This table lists the density of states near the Fermi level and Fermi velocity of 7 crystals of space group P-6m2 that contain vanadium. All values were calculated with r2SCAN in VASP. Keep in mind where the structures come from. They were relaxed earlier with PBEsol.

```json
[
  {"crystal": "NbVCN", "DOS within 0.2 eV of the Fermi level (states/eV per atom)": 0.513, "mean Fermi velocity (×10⁵ m/s)": 4.711},
  {"crystal": "TaVC2", "DOS within 0.2 eV of the Fermi level (states/eV per atom)": 0.535, "mean Fermi velocity (×10⁵ m/s)": 4.696},
  {"crystal": "TiVC2", "DOS within 0.2 eV of the Fermi level (states/eV per atom)": 0.342, "mean Fermi velocity (×10⁵ m/s)": 4.518},
  {"crystal": "VWN2", "DOS within 0.2 eV of the Fermi level (states/eV per atom)": 0.475, "mean Fermi velocity (×10⁵ m/s)": 4.468},
  {"crystal": "Sc2V", "DOS within 0.2 eV of the Fermi level (states/eV per atom)": 0.774, "mean Fermi velocity (×10⁵ m/s)": 3.349},
  {"crystal": "Hf2V", "DOS within 0.2 eV of the Fermi level (states/eV per atom)": 0.912, "mean Fermi velocity (×10⁵ m/s)": 2.869},
  {"crystal": "Ti2V", "DOS within 0.2 eV of the Fermi level (states/eV per atom)": 1.293, "mean Fermi velocity (×10⁵ m/s)": 2.252}
]
```

The Fermi velocity and the density of states near the Fermi level tend to move in opposite directions in this table. A crystal with a higher Fermi velocity will most often have a lower density of states near the Fermi level. A few may break the pattern. Here is a case that breaks the rule. NbVCN has a Fermi velocity of 4.711 ×10⁵ m/s, TiVC2 one of 4.518 ×10⁵ m/s. So the Fermi velocity is higher for NbVCN. Its density of states near the Fermi level is 0.513 states/eV per atom, though, and that is higher than 0.342 states/eV per atom for TiVC2. Look also at TaVC2 and VWN2. Here TaVC2 has the higher Fermi velocity of the two, with 4.696 ×10⁵ m/s against 4.468 ×10⁵ m/s. Still, its density of states near the Fermi level of 0.535 states/eV per atom is higher than the 0.475 states/eV per atom found for VWN2. Compare two groups. Group one: the 3 crystals that contain carbon, with a mean density of states near the Fermi level of 0.463 states/eV per atom. Group two: the rest, with 0.863 states/eV per atom.